The following table gathers the Debye temperature, elastic constant C33, density and elastic constant C12 of 10 crystals of space group P-3m1 that contain tellurium. All values come from calculations with PET-OMAD-S, carried out in UPET.

| crystal | elastic Debye temperature (K) | C33 (GPa) | density (g/cm³) | C12 (GPa) |
|---|---|---|---|---|
| Sr2CaTe3 | 219 | 56.58 | 4.82 | 19 |
| W2TeO9 | 602 | 303.34 | 6.32 | 102 |
| Sn3TeSe2 | 208 | 61.81 | 6.39 | 22 |
| GeSn2Te2Se | 213 | 65.61 | 6.46 | 21 |
| In3Te2S | 181 | 65.61 | 6.58 | 41 |
| LiCu2AgTe2 | 173 | 79.87 | 7.34 | 42 |
| ZnPb2Te2S | 184 | 84.62 | 7.87 | 40 |
| Pb3Te2S | 163 | 55.46 | 8.19 | 24 |
| Pb3TeSe2 | 181 | 61.73 | 8.36 | 24 |
| PdPtTe2 | 178 | 179.29 | 10.81 | 106 |

On the whole, crystals with a higher elastic constant C12 also tend to have a higher elastic constant C33, although the trend is not without exceptions. The tendency does not hold for Pb3Te2S and GeSn2Te2Se. With a higher elastic constant C12 (24 GPa against 21 GPa), Pb3Te2S still has a lower elastic constant C33 (55.46 GPa against 65.61 GPa). If we separate out the 3 crystals that contain selenium, their mean elastic constant C12 comes to 22 GPa, compared with 53 GPa for the others. Of the crystals in the table, PdPtTe2 has the highest elastic constant C12, 106 GPa, and Sr2CaTe3 the lowest, 19 GPa.